### Calculated mean nearest-neighbour distance, formation energy and density of crystals of space group P4mm that contain ruthenium

I calculated the mean nearest-neighbour distance, formation energy and density of 10 crystals of space group P4mm that contain ruthenium with PET-OMat-S, using UPET 0.3.1, and collected the results in the table below. The mean atomic mass is not a result of the calculations. It follows directly from each formula.

| crystal | mean nearest-neighbour distance (Å) | formation energy (eV/atom) | mean atomic mass (u) | density (g/cm³) |
|---|---|---|---|---|
| NbCr2RuN2 | 2.0143 | −0.197 | 54.3 | 8.2 |
| Co2Pd2RuSi5 | 2.4874 | −0.346 | 57.2 | 7.6 |
| TiAlRhRu | 2.6220 | −0.891 | 69.7 | 8.2 |
| Mn3Ru3Sn2 | 2.6709 | 0.136 | 88.2 | 9.6 |
| Ti3TaNb4Ru8 | 2.6873 | −0.409 | 94.0 | 10.1 |
| IrRuSiGe | 2.5543 | −0.304 | 98.5 | 11.8 |
| TaInCoRu | 2.6776 | −0.211 | 113.9 | 12.0 |
| Ta2CuRu | 2.6694 | −0.103 | 131.6 | 14.0 |
| TaIrRuGe | 2.6423 | −0.336 | 136.7 | 15.0 |
| IrRuGePb | 2.7050 | 0.189 | 143.3 | 14.0 |

In this table TaIrRuGe reaches the highest density, 15.0 g/cm³, while Co2Pd2RuSi5 has the lowest density, 7.6 g/cm³. Crystals with a higher mean atomic mass mostly have a higher density as well. Co2Pd2RuSi5 has a higher mean atomic mass than NbCr2RuN2 (57.2 u against 54.3 u), yet its density is lower (7.6 g/cm³ against 8.2 g/cm³). Compared with NbCr2RuN2, Co2Pd2RuSi5 is less dense although its atoms are heavier. Density equals the mean atomic mass divided by the volume per atom, and the volume per atom of Co2Pd2RuSi5 is 12.53 Å³, against 10.99 Å³ for NbCr2RuN2. That explains it. The mean density comes to 13.6 g/cm³ over the 3 crystals that contain germanium, and to 10.0 g/cm³ over all others.

Not every crystal here is known to be makeable. The calculations do not settle this, and some of the structures exist only on paper.